We calculate the longitudinal speed of sound and transverse speed of sound of 14 crystals that contain silicon with PET-OMat-S, using UPET 0.3.1, and collect the values in the table below.

<table>
<tr><th>crystal</th><th>structure</th><th>longitudinal speed of sound (km/s)</th><th>transverse speed of sound (km/s)</th></tr>
<tr><td>Si3GeC2</td><td>C222_1</td><td>8.86</td><td>5.4</td></tr>
<tr><td>TiSiC2</td><td>Pm</td><td>8.68</td><td>4.3</td></tr>
<tr><td>W3MoSi6Ge2</td><td>C2/m</td><td>6.49</td><td>4.0</td></tr>
<tr><td>LiFe3Co3Si4</td><td>R3m</td><td>6.89</td><td>3.7</td></tr>
<tr><td>WSiGe</td><td>P4/nmm</td><td>5.68</td><td>3.5</td></tr>
<tr><td>Co2Si3Ge</td><td>Pn-3m</td><td>6.54</td><td>3.4</td></tr>
<tr><td>TaNbSi2</td><td>Pmmm</td><td>5.57</td><td>3.0</td></tr>
<tr><td>FeRe3Si4</td><td>R3</td><td>5.57</td><td>2.9</td></tr>
<tr><td>Ru4SiGe3</td><td>R3</td><td>5.36</td><td>2.8</td></tr>
<tr><td>NbNi2PtSi4</td><td>Pm</td><td>5.47</td><td>2.6</td></tr>
<tr><td>Na9Si4</td><td>P6_3/mmc</td><td>4.44</td><td>2.4</td></tr>
<tr><td>NiPdSiGe</td><td>P2_1/m</td><td>5.07</td><td>2.4</td></tr>
<tr><td>TaNbSi2</td><td>P4/mmm</td><td>5.02</td><td>2.3</td></tr>
<tr><td>Pt3Si2</td><td>Cmcm</td><td>4.61</td><td>2.3</td></tr>
</table>

Crystals with a higher longitudinal speed of sound mostly have a higher transverse speed of sound as well. The tendency does not hold between TaNbSi2 (P4/mmm) and Na9Si4: the longitudinal speed of sound is 5.02 km/s for TaNbSi2 (P4/mmm) and 4.44 km/s for Na9Si4, but the transverse speed of sound is 2.3 km/s for TaNbSi2 (P4/mmm) and 2.4 km/s for Na9Si4, so TaNbSi2 (P4/mmm) has the lower transverse speed of sound.

Some of the crystals here exist only on paper, and calculations like these do not tell which of them can be made.